The table lists the calculated formation energy and band gap of 10 crystals of space group P3 that contain silicon. All values were obtained with PBEsol in VASP.

| crystal | formation energy (eV/atom) | band gap (eV) |
|---|---|---|
| HfSi3O8 | -2.978 | 5.09 |
| ZrSi3O8 | -2.951 | 5.17 |
| TiSi3O8 | -2.912 | 4.32 |
| Li6SiSn2F18 | -2.880 | 5.52 |
| Si3SnO8 | -2.482 | 3.41 |
| La6Ag2SiGeS14 | -1.619 | 1.82 |
| Hf4TiTa5Si6 | -0.687 | 0.00 |
| Hf4Ta5NbSi6 | -0.661 | 0.00 |
| Hf4Ta5VSi6 | -0.659 | 0.00 |
| Hf4Ta5MoSi6 | -0.642 | 0.00 |

The formation energy is highest for Hf4Ta5MoSi6 (-0.642 eV/atom) and lowest for HfSi3O8 (-2.978 eV/atom). In general, a higher formation energy is accompanied by a smaller band gap. One deviation from the trend is found when Li6SiSn2F18 is compared with HfSi3O8: with a higher formation energy (-2.880 eV/atom against -2.978 eV/atom), Li6SiSn2F18 nevertheless has a band gap that is larger (5.52 eV against 5.09 eV). The formation energy decreases steadily in the series TiSi3O8 -2.912 eV/atom, ZrSi3O8 -2.951 eV/atom, HfSi3O8 -2.978 eV/atom, where a single element is replaced by successively heavier members of its group. Band gaps calculated with PBEsol are usually smaller than measured ones.